The following table gives defect formation energy and maximum gap near the Fermi level for 16 lithium vacancies. The values were obtained from PBEsol calculations performed with Quantum ESPRESSO.

| crystal | crystal structure | defect | defect formation energy (eV) | max. gap near the Fermi level (eV) |
|---|---|---|---|---|
| LiAlO2 | R-3m | Li vacancy, −0.75% biaxial strain in the (0001) plane, cell of 27 atoms | 5.02 | 6.65 |
| LiNbF6 | R-3 | Li vacancy, cell of 31 atoms | 7.97 | 5.32 |
| Li2O | antifluorite | Li vacancy, cell of 47 atoms | 3.64 | 5.07 |
| Li4GeO4 | Cmcm | Li vacancy (site 1 of 2), cell of 35 atoms | 4.32 | 4.30 |
| LiNbO3 | R-3 | Li vacancy, cell of 39 atoms | 5.60 | 3.90 |
| LiIO3 | P6_3 | Li vacancy, cell of 29 atoms | 4.76 | 2.99 |
| NaLiNb2O6 | R3 | Li vacancy, cell of 39 atoms | 4.99 | 2.89 |
| LiAlSn2O6 | R3 | Li vacancy, cell of 39 atoms | 5.54 | 2.28 |
| Li2HfMoO6 | R3 | Li vacancy (3-fold site), cell of 39 atoms | 4.98 | 2.28 |
| BaLiH3 | cubic perovskite | Li vacancy, cell of 39 atoms | 3.24 | 2.08 |
| Li3PSe2S2 | C2 | Li vacancy (site 1 of 2), cell of 31 atoms | 2.99 | 1.65 |
| Li2NbBiO6 | R3 | Li vacancy (site 2 of 2), cell of 39 atoms | 5.43 | 1.44 |
| LiCu3O2 | R-3m | Li vacancy, cell of 23 atoms | 2.63 | 1.31 |
| CaLiSb | P4/nmm | Li vacancy, +1% biaxial strain in the (001) plane, cell of 23 atoms | 1.59 | 0.75 |
| Li4CdP2 | R-3m | Li vacancy (6-fold site), cell of 27 atoms | 2.04 | 0.56 |
| LiMnO2 | Fddd | Li vacancy, cell of 31 atoms | 2.41 | 0.50 |

- Of all entries, the maximum gap near the Fermi level is largest for the Li vacancy in LiAlO2, at 6.65 eV, and smallest for the Li vacancy in LiMnO2, at 0.50 eV.
- The table shows a tendency for maximum gap near the Fermi level and defect formation energy to increase together: where the maximum gap near the Fermi level is larger, the defect formation energy is mostly higher.
- The tendency does not hold for the Li vacancy in Li2O and the Li vacancy in Li2NbBiO6. Although the Li vacancy in Li2O has a larger maximum gap near the Fermi level (5.07 eV, against 1.44 eV for the Li vacancy in Li2NbBiO6), its defect formation energy of 3.64 eV is lower than the 5.43 eV of the Li vacancy in Li2NbBiO6.

Only neutral defects are treated here, and the energies assume exchange of atoms with the pure elements.